## Ionisation energy, electron affinity and band gap across sheets that contain antimony

For 7 sheets that contain antimony we calculated the ionisation energy, electron affinity and band gap with HSE06@PBE in GPAW, and the results are gathered in the table below. The crystal structures used here had been relaxed beforehand with PBEsol.

| crystal | ionisation energy (eV) | electron affinity (eV) | band gap (eV) |
|---|---|---|---|
| Sb2BrClO2 | 7.234 | 4.5 | 2.775 |
| HgSbS3 | 6.801 | 4.6 | 2.176 |
| Sb2SeS2 | 5.459 | 4.0 | 1.410 |
| Bi4Sb2S9 | 6.251 | 5.0 | 1.251 |
| Bi6Sb2Se11S | 6.001 | 4.8 | 1.233 |
| Sb2TeSe2 | 5.208 | 4.1 | 1.137 |
| BiSb3TeSe5 | 5.636 | 4.6 | 1.016 |

There is a general tendency for the ionisation energy to be higher in crystals whose band gap is larger, with some exceptions. The tendency does not hold for Sb2SeS2 and Bi6Sb2Se11S. Although the band gap of Sb2SeS2 is larger (1.410 eV against 1.233 eV), its ionisation energy is lower than that of Bi6Sb2Se11S (5.459 eV against 6.001 eV). The band gap ranges from 1.016 eV for BiSb3TeSe5 up to 2.775 eV for Sb2BrClO2.